How crystals of space group P3m1 compare in Young's modulus, elastic constant C44 and maximum zone-centre phonon frequency without LO shift

For 7 crystals of space group P3m1, we calculated the Young's modulus, elastic constant C44 and maximum zone-centre phonon frequency without LO shift. The calculations used PET-MAD-S 1.6 and were carried out in UPET 0.3.1.

<table>
<tr><th>crystal</th><th>Young's modulus (GPa)</th><th>C44 (GPa)</th><th>max. phonon at Γ, no LO shift (cm⁻¹)</th></tr>
<tr><td>Cd2AsCl</td><td>27.9</td><td>7</td><td>222.30</td></tr>
<tr><td>AlCu2Ag</td><td>78.4</td><td>29</td><td>278.06</td></tr>
<tr><td>Al5GeSn2</td><td>37.2</td><td>10</td><td>347.75</td></tr>
<tr><td>HfTiVN3</td><td>360.9</td><td>178</td><td>589.26</td></tr>
<tr><td>Zn2TeSe</td><td>66.5</td><td>22</td><td>206.90</td></tr>
<tr><td>HfTiAsC</td><td>208.4</td><td>77</td><td>557.71</td></tr>
<tr><td>SiGe3Sn2</td><td>76.8</td><td>28</td><td>366.82</td></tr>
</table>

Whatever crystal comes next by Young's modulus also comes next by elastic constant C44. The two orders are the same. HfTiVN3 has the highest elastic constant C44 in the table. The lowest belongs to Cd2AsCl.